A table of mean nearest-neighbour distance, density and band gap for crystals that contain aluminium

Here are the mean nearest-neighbour distance, density and band gap I calculated for 15 crystals that contain aluminium, using r2SCAN as implemented in VASP. The mean atomic mass is listed only for reference, since it follows from the formula rather than from the calculations.

```
crystal,structure,mean nearest-neighbour distance (Å),density (g/cm³),band gap (eV),mean atomic mass (u)
Li4Al3GaO8,P1,1.8189,3.11,5.29,19.15
Sc3Al3Ga2N8,Cmm2,1.9586,4.00,3.08,29.21
RbAlF4,P4/mmm,1.9788,3.74,8.07,31.41
ZrAl2PbO6,P4/mmm,1.9864,7.32,2.12,44.84
Al3AsPN,Imm2,2.1834,3.26,0.87,33.47
Al6As4PN,Pm,2.2535,3.52,0.25,42.21
AlGa3S6,R3,2.3829,3.97,1.60,42.85
Al2InNi3,P-3m1,2.4643,7.36,0.00,57.48
TiAlFe2,Heusler,2.5082,6.37,0.00,46.63
Al3Co,P4/mmm,2.5204,4.23,0.00,34.97
TiMnAlPt,F-43m,2.6053,9.91,0.47,81.22
Al2In4Sb5N,P3m1,2.6108,5.24,0.00,94.67
SrAl2GaAs,P3m1,2.6490,4.06,0.00,57.25
AlGa3Sb4,P3m1,2.6586,5.17,0.43,90.40
Al2Ga2InSb5,Cm,2.6803,5.02,0.83,91.70
```

Of all the crystals in the table, Al2Ga2InSb5 has the largest mean nearest-neighbour distance, at 2.6803 Å, while Li4Al3GaO8 has the smallest, at 1.8189 Å. The mean nearest-neighbour distance and the mean atomic mass broadly go together here, so that a larger mean nearest-neighbour distance usually comes with a higher mean atomic mass. An example that does not follow the pattern is Al3Co, whose mean nearest-neighbour distance of 2.5204 Å exceeds the 1.9864 Å of ZrAl2PbO6, while the mean atomic mass of Al3Co (34.97 u) is lower than that of ZrAl2PbO6 (44.84 u).